The following table covers 16 point defects in crystals that contain cobalt. The change in volume per atom, distance to the site's neighbours and density of states near the Fermi level given there were calculated in the unnamed plane-wave code with r2SCAN.

| crystal | crystal structure | defect | change in volume (%) | mean distance to neighbours (Å) | DOS within 0.4 eV of the Fermi level (states/eV per atom) |
|---|---|---|---|---|---|
| CoSi2 | fluorite | Mo-doped, cell of 24 atoms | 3.0 | 2.519 | 0.26 |
| CoPtO2 | R-3m | Zr-doped, cell of 28 atoms | 2.3 | 2.066 | 0.28 |
| Co3Ni2Si10 | R-3m | 16.7% Au | 2.1 | 2.507 | 0.20 |
| AlCo2Si2 | P-3m1 | Ir-doped, cell of 45 atoms | 1.4 | 2.534 | 0.31 |
| MnCo2Si | Heusler | As-doped, cell of 32 atoms | 1.0 | 2.440 | 0.29 |
| HfCoNiSi2 | C2/m | Al-doped, cell of 30 atoms | 0.8 | 2.302 | 0.59 |
| Co2NiSi6 | I4/mmm | Cu-doped, cell of 36 atoms | 0.6 | 2.375 | 0.20 |
| CoCu2Ag | P3m1 | 11.1% Fe | 0.2 | 2.670 | 0.45 |
| Zr6Co4Si5Ge | Cm | 16.7% Sc | 0.0 | 3.067 | 0.65 |
| TiCo | CsCl type | Fe-doped, cell of 32 atoms | 0.0 | 2.573 | 0.60 |
| Lu2Ga8Co | P4/mmm | 12.5% Al | −0.2 | 2.465 | 0.31 |
| Fe2Co3Ge | P-3m1 | Ni-doped, cell of 36 atoms | −0.2 | 2.462 | 0.36 |
| ZrCoP2 | P4/nmm | 25% Hf | −0.5 | 2.800 | 0.58 |
| MnGaCo2 | Heusler | Si-doped, cell of 32 atoms | −0.8 | 2.395 | 0.69 |
| InCoCuSb | Pmn2_1 | 12.5% As | −1.2 | 2.488 | 0.54 |
| CoBi3 | Pnma | 4.17% In | −1.6 | 2.763 | 0.59 |

The change in volume per atom ranges from −1.6 % for CoBi3 with 4.17% In to 3.0 % for Mo-doped CoSi2. There is a general tendency for the density of states near the Fermi level to be lower where the change in volume per atom is larger. For Al-doped HfCoNiSi2 and Lu2Ga8Co with 12.5% Al the tendency is reversed. The change in volume per atom is 0.8 % for Al-doped HfCoNiSi2 and −0.2 % for Lu2Ga8Co with 12.5% Al, while the density of states near the Fermi level is 0.59 states/eV per atom and 0.31 states/eV per atom, so that the density of states near the Fermi level of Al-doped HfCoNiSi2 is higher despite its larger change in volume per atom. The mean change in volume per atom is 1.3 % for the 7 crystals that contain silicon, against −0.2 % for the rest.